Each row of the table corresponds to one of 10 point defects in crystals that contain silver and gives its distance to the site's neighbours, substitution energy and change in volume per atom. The values were calculated with PET-OMat-S+D3(BJ) using UPET.

```
crystal,crystal structure,defect,mean distance to neighbours (Å),substitution energy (eV),change in volume (%)
CsKGaAgF6,F-43m,"Ba-doped, cell of 40 atoms",2.9036,-1.94,-0.89
Ag3Br2Cl,P-3m1,"Zn-doped, cell of 24 atoms",2.6160,0.07,-1.18
GaAgTe2,I-42d,"Cd-doped, cell of 32 atoms",2.7883,0.29,0.81
InAgSe2,I-42d,"Pb-doped, cell of 32 atoms",2.8196,1.08,1.25
AgI,wurtzite,"Te-doped, cell of 36 atoms",2.6689,1.29,-0.56
AlGaAg2Te4,I-4,"Si-doped, cell of 32 atoms",2.5652,1.62,-0.24
GaAgO2,Pna2_1,"Zn-doped, cell of 32 atoms",1.9649,2.25,-0.17
Na4AgCl5,Immm,"Se-doped, cell of 30 atoms",2.8090,2.67,1.24
AgBC4N4,P-43m,"As-doped, cell of 40 atoms",1.6597,2.73,2.93
Cs2AgSbCl6,Fm-3m,"Te-doped, cell of 30 atoms",2.7555,2.91,1.46
```

The substitution energies and changes in volume per atom in the table broadly rise together, so that a crystal with a higher substitution energy usually also has a larger change in volume per atom. Set against Pb-doped InAgSe2, Zn-doped GaAgO2 breaks the pattern: with 2.25 eV its substitution energy is higher than the 1.08 eV of Pb-doped InAgSe2, but with −0.17 % its change in volume per atom is smaller than the 1.25 % of Pb-doped InAgSe2. Among the crystals listed, the largest change in volume per atom belongs to As-doped AgBC4N4 (2.93 %) and the smallest change in volume per atom to Zn-doped Ag3Br2Cl (−1.18 %).

All defects are neutral, and their energies refer to atoms exchanged with the pure elements.